Included here are 7 crystals that contain carbon, each with its elastic constant C33 and formation energy. The calculations were carried out in SIESTA at the PW91 level.

| crystal | structure | C33 (GPa) | formation energy (eV/atom) |
|---|---|---|---|
| Ge2PbC | P-6m2 | 126.96 | 0.6836 |
| Si2PbC3 | P3m1 | 363.05 | 0.5809 |
| Ge2SnC | P-6m2 | 176.92 | 0.5185 |
| Si2SnC3 | P3m1 | 413.10 | 0.2698 |
| TaVC2 | P4/mmm | 698.77 | -0.5875 |
| TaNbC2 | P4/mmm | 753.60 | -0.6855 |
| TiWCN | R3m | 506.63 | -0.8420 |

The values of elastic constant C33 span from 126.96 GPa (Ge2PbC) up to 753.60 GPa (TaNbC2). There is a broad tendency for a higher formation energy to go with a lower elastic constant C33. One counter-example is Si2PbC3, whose formation energy of 0.5809 eV/atom is higher than the 0.5185 eV/atom of Ge2SnC. Even so, its elastic constant C33 is higher, at 363.05 GPa compared with 176.92 GPa.